**Computed density, density of states near the Fermi level and volume per atom of crystals of space group P-6m2**

This page collects the density, density of states near the Fermi level and volume per atom of 9 crystals of space group P-6m2, as calculated with LDA in Quantum ESPRESSO.

| crystal | density (g/cm³) | DOS within 0.2 eV of the Fermi level (states/eV per atom) | volume per atom (Å³) |
|---|---|---|---|
| ReSeS | 9.46 | 0.8 | 17.39 |
| CuRu3 | 11.93 | 0.7 | 12.76 |
| VCr2N3 | 6.97 | 0.6 | 7.82 |
| W2MoN3 | 14.16 | 0.5 | 9.89 |
| VMo2N3 | 8.55 | 0.5 | 9.23 |
| VW2N3 | 13.59 | 0.5 | 9.38 |
| Zr2TiNbN4 | 7.43 | 0.4 | 10.60 |
| TaWN2 | 16.03 | 0.4 | 10.17 |
| GaInPd4 | 11.30 | 0.3 | 14.94 |

TaWN2 has the highest density in the table, at 16.03 g/cm³, while VCr2N3 has the lowest density, at 6.97 g/cm³. Knowing the density of states near the Fermi level of a crystal in this table tells one little about its density. The series VCr2N3 6.97 g/cm³, VMo2N3 8.55 g/cm³, VW2N3 13.59 g/cm³ changes a single element down a group, and the density rises with each step.